For 10 crystals of space group P4mm, elastic constant C33 and elastic constant C44 were computed with UPET 0.3.1 at the PET-OMat-S level and are collected below. Unlike the other columns, the mean atomic mass comes from the formula alone.

```json
[
  {"crystal": "Ni2Ru2SiGe", "C33 (GPa)": 318.84, "C44 (GPa)": 54.00, "mean atomic mass (u)": 70.04},
  {"crystal": "Fe3CoNiPd", "C33 (GPa)": 215.59, "C44 (GPa)": 88.71, "mean atomic mass (u)": 65.26},
  {"crystal": "TaCoPtRu", "C33 (GPa)": 344.73, "C44 (GPa)": 93.91, "mean atomic mass (u)": 134.01},
  {"crystal": "FeNiPtW", "C33 (GPa)": 294.27, "C44 (GPa)": 132.26, "mean atomic mass (u)": 123.36},
  {"crystal": "Fe5Ni2Pd2Pt", "C33 (GPa)": 223.33, "C44 (GPa)": 124.98, "mean atomic mass (u)": 80.45},
  {"crystal": "FeCo2Pd", "C33 (GPa)": 227.03, "C44 (GPa)": 95.07, "mean atomic mass (u)": 70.03},
  {"crystal": "LaYAu2Bi4", "C33 (GPa)": 71.03, "C44 (GPa)": 20.29, "mean atomic mass (u)": 182.21},
  {"crystal": "TiVMnCu", "C33 (GPa)": 163.58, "C44 (GPa)": 44.02, "mean atomic mass (u)": 54.32},
  {"crystal": "ScMnCoMo", "C33 (GPa)": 193.61, "C44 (GPa)": 52.51, "mean atomic mass (u)": 63.69},
  {"crystal": "Zr2TaWN2", "C33 (GPa)": 108.07, "C44 (GPa)": 41.74, "mean atomic mass (u)": 95.88}
]
```

The data show a tendency for elastic constant C44 to be higher where elastic constant C33 is higher. An exception is Ni2Ru2SiGe, whose elastic constant C33 of 318.84 GPa exceeds that of Fe5Ni2Pd2Pt (223.33 GPa), yet whose elastic constant C44 (54.00 GPa) is lower than that of Fe5Ni2Pd2Pt (124.98 GPa). A further exception is TaCoPtRu: its elastic constant C33 of 344.73 GPa is higher than the 294.27 GPa of FeNiPtW, yet its elastic constant C44 of 93.91 GPa is lower than that of FeNiPtW (132.26 GPa). Crystals that contain platinum (3 in total) have a mean elastic constant C33 of 287.44 GPa, against 185.39 GPa for the others.